Overview of electron affinity, minimum direct gap and ionisation energy in films that contain magnesium

This table collects 8 films that contain magnesium. Their electron affinity, minimum direct gap and ionisation energy were calculated with VASP 6.6.1 at the TPSS level. Before these calculations, the crystal structures had been relaxed with PBE.

```
crystal         crystal structure    film  electron affinity (eV)  minimum direct gap (eV)  ionisation energy (eV)
MgTi2O5(010)                 Cmcm   9.8 Å                     5.1                    2.718                    7.63
MgZnO2(11-20)                P3m1   9.9 Å                     3.6                    2.152                    5.74
Mg2PCl(11-20)                P3m1   9.9 Å                     3.3                    1.746                    5.06
Mg5TeSe3S(100)               Imm2   8.6 Å                     3.3                    2.249                    5.51
MgSiN2(110)                 I-42d   6.5 Å                     2.8                    2.736                    5.20
MgO(10-10)               wurtzite  11.5 Å                     2.4                    3.096                    5.37
MgF2(001)                  rutile  10.8 Å                     1.6                    6.344                    7.90
MgSiO3(0001)                  R-3  13.7 Å                     0.9                    4.401                    5.10
```

Among the crystals in the table, MgF2(001) has the largest minimum direct gap at 6.344 eV, and Mg2PCl(11-20) has the smallest at 1.746 eV. As a rule of thumb for this set, the larger the minimum direct gap, the smaller the electron affinity, with some exceptions. The trend does not hold for MgTi2O5(010) and Mg2PCl(11-20). MgTi2O5(010) has a larger minimum direct gap than Mg2PCl(11-20) (2.718 eV and 1.746 eV). Its electron affinity of 5.1 eV is still larger than the 3.3 eV of Mg2PCl(11-20).